### Computed distance to the site's neighbours and change in volume per atom of point defects in crystals that contain zinc

This table holds the distance to the site's neighbours and change in volume per atom that I calculated for 16 point defects in crystals that contain zinc. The calculations were done with PET-OMat-S in UPET 0.3.1.

| crystal | crystal structure | defect | mean distance to neighbours (Å) | change in volume (%) |
|---|---|---|---|---|
| ZnGeSb2 | P-4m2 | Hg-doped, cell of 32 atoms | 3.04 | 0.74 |
| MgZnCu | Imma | 25% Cd | 3.01 | 0.42 |
| Zn5CdTe6 | Cm | I-doped, cell of 24 atoms | 2.95 | 1.98 |
| MgZnAg6 | P4/mmm | Al-doped, cell of 32 atoms | 2.90 | −0.63 |
| ZnCdTe2 | P3m1 | 11.1% In | 2.84 | 0.43 |
| ZnSb | Pbca | Sn-doped, cell of 32 atoms | 2.77 | 0.10 |
| ZnHgSn2Sb4 | I-4 | Al-doped, cell of 32 atoms | 2.72 | −1.61 |
| Mg3ZnTe4 | P-43m | Al-doped, cell of 32 atoms | 2.68 | −0.41 |
| ZnAl4Ni | I422 | Cu-doped, cell of 24 atoms | 2.62 | 0.84 |
| Zn2SeS | P3m1 | Cd-doped, cell of 36 atoms | 2.59 | 1.41 |
| Zn3CdHg2Se6 | Cm | 11.1% Al | 2.47 | 0.45 |
| Zn3Al2Se6 | R3 | S-doped, cell of 44 atoms | 2.40 | −0.77 |
| Zn3SeS2 | Cm | P-doped, cell of 36 atoms | 2.29 | −0.45 |
| Mg2Zn3CdO6 | P3m1 | In-doped, cell of 48 atoms | 2.28 | 0.51 |
| Mg3ZnO4 | Pm-3m | 6.25% N | 2.11 | 0.65 |
| ScZnInO4 | Imma | Ga-doped, cell of 28 atoms | 2.07 | −1.39 |

The largest change in volume per atom in the table belongs to I-doped Zn5CdTe6 (1.98 %), the smallest to Al-doped ZnHgSn2Sb4 (−1.61 %). No clear connection between the change in volume per atom and the distance to the site's neighbours shows up in these results.